## Crystals of space group I4/mmm: density of states near the Fermi level and volume per atom

The table below lists the density of states near the Fermi level and volume per atom of 8 crystals of space group I4/mmm, calculated with r2SCAN+D3(BJ)-ATM in the unnamed code.

| crystal | DOS within 0.2 eV of the Fermi level (states/eV per atom) | volume per atom (Å³) |
|---|---|---|
| In4Ag3 | 0.329 | 21.58 |
| Ta5Te2 | 0.612 | 21.17 |
| ThCu2Si2 | 0.272 | 16.35 |
| ZrPd7As2 | 0.408 | 16.34 |
| PdPt2 | 1.799 | 15.04 |
| V8Au | 0.947 | 13.52 |
| MoSi2 | 0.070 | 13.23 |
| AlCu8 | 0.311 | 11.59 |

At the upper end of the volume per atom values is In4Ag3 with 21.58 Å³. At the lower end is AlCu8 with 11.59 Å³. The density of states near the Fermi level and the volume per atom vary largely independently of each other in these data.